**Density of states near the Fermi level and change in volume per atom of point defects in crystals that contain nitrogen: calculated values**

The values in the table are the density of states near the Fermi level and change in volume per atom of 19 point defects in crystals that contain nitrogen, each calculated with PBE in CP2K 2026.2.

```
crystal,crystal structure,defect,DOS within 0.4 eV of the Fermi level (states/eV per atom),change in volume (%)
Cs3Y3N2,P-62m,"O-doped, cell of 24 atoms",1.015,-1.8
TiTaNb2N4,P3m1,"25% C, +1.5% biaxial strain in the (0001) plane",0.339,-0.3
ZrN,NiAs type,5.56% Hf,0.271,-0.3
HfAlN,Pmn2_1,25% C,0.178,0.0
MoN,P6_3/mmc,25% W,0.399,0.1
HfTi3N4,P4/mmm,6.25% C,0.398,0.3
TiN,rock salt,12.5% O,0.390,0.7
ZrNbCN,R3m,14.3% B,0.325,0.7
Zr2HfN3,P-3m1,8.33% C,0.304,0.7
Hf3Ti2N5,Immm,10% C,0.351,0.7
Ta4NbN5,Amm2,20% O,0.264,1.0
VN,NiAs type,25% O,0.560,1.6
In2AsN,P3m1,12.5% Si,0.152,3.2
TaNb3N4,Fmm2,25% B,0.518,3.9
Ti5C2N3,I4/mmm,20% Hf,0.329,5.0
TiMo3N4,P-6m2,25% S,0.447,10.5
TaNb4N5,P-6m2,25% Bi,0.336,11.4
ZrTiRuN3,P3m1,16.7% S,0.350,12.2
HfTiN2,P4/mmm,25% P,0.502,14.0
```

At one end of the range was HfTiN2 with 25% P, with a change in volume per atom of 14.0 %. At the other was O-doped Cs3Y3N2, with -1.8 %. The changes in volume per atom did not follow the densities of states near the Fermi level in any evident way. TiTaNb2N4 with 25% C and TaNb4N5 with 25% Bi matched closely in density of states near the Fermi level, with 0.339 states/eV per atom and 0.336 states/eV per atom, while their changes in volume per atom of -0.3 % and 11.4 % were clearly apart.